Electron affinity and minimum direct gap across a set of films with (110) faces that contain arsenic

Using VASP 6.6.1 with PBEsol, the electron affinity and minimum direct gap were calculated for 8 films with (110) faces that contain arsenic, and the results are collected in the table below.

| crystal | crystal structure | film | electron affinity (eV) | minimum direct gap (eV) |
|---|---|---|---|---|
| Ga2InAs3(110) | Cmc2_1 | 4.0 Å | 3.584 | 1.981 |
| GaAs(110) | zinc blende | 16.1 Å | 4.097 | 0.881 |
| Ga5Sb2As3(110) | – | 10 Å, Sb at the surface | 4.173 | 0.668 |
| MgSiAs2(110) | I-42d | 10.5 Å | 4.307 | 0.902 |
| Cd2Ge2As3N(110) | – | 8 Å, N at the surface | 4.442 | 0.655 |
| Al5As2P3(110) | – | 10 Å, As at the surface | 4.740 | 1.257 |
| CdGeAs2(110) | I-42d | 6.3 Å | 4.773 | 0.456 |
| BAs(110) | zinc blende | 8.5 Å | 4.843 | 1.238 |

For this set of crystals, the minimum direct gap does not follow the electron affinity in any obvious way.